For 10 films that contain carbon, the minimum direct gap and mean nearest-neighbour distance were calculated with GPAW 26.7.0 at the LDA level. The results are given in the table.

| crystal | crystal structure | film | minimum direct gap (eV) | mean nearest-neighbour distance (Å) |
|---|---|---|---|---|
| Y3C2Br(11-20) | P-3m1 | 7.2 Å | 0.447 | 2.36 |
| Si2Ge5C(11-20) | P3m1 | 9.4 Å | 0.277 | 2.19 |
| GeSn2C(11-20) | R3m | 3.9 Å | 0.604 | 2.19 |
| Ge3C(11-20) | P3m1 | 8.9 Å | 0.218 | 2.12 |
| Si3Ge2C(11-20) | P3m1 | 3.6 Å | 0.711 | 2.07 |
| Si2Ge2SnC(100) | Imm2 | 3.8 Å | 1.159 | 2.03 |
| Si2GeC(100) | Pmn2_1 | 6.7 Å | 0.745 | 1.97 |
| Si2GeSnC2(11-20) | P3m1 | 3.5 Å | 0.949 | 1.91 |
| BaCO3(001) | Pnma | 13.3 Å | 3.681 | 1.56 |
| NaCNO(11-20) | R3m | 6.9 Å | 4.636 | 1.47 |

Among the crystals listed, the mean nearest-neighbour distance is largest for Y3C2Br(11-20), at 2.36 Å, and smallest for NaCNO(11-20), at 1.47 Å. Crystals with a larger mean nearest-neighbour distance tend to have a smaller minimum direct gap. A departure from this tendency is seen for Y3C2Br(11-20) and Ge3C(11-20). Although the mean nearest-neighbour distance of Y3C2Br(11-20) (2.36 Å) is larger than that of Ge3C(11-20) (2.12 Å), its minimum direct gap is larger, at 0.447 eV against 0.218 eV.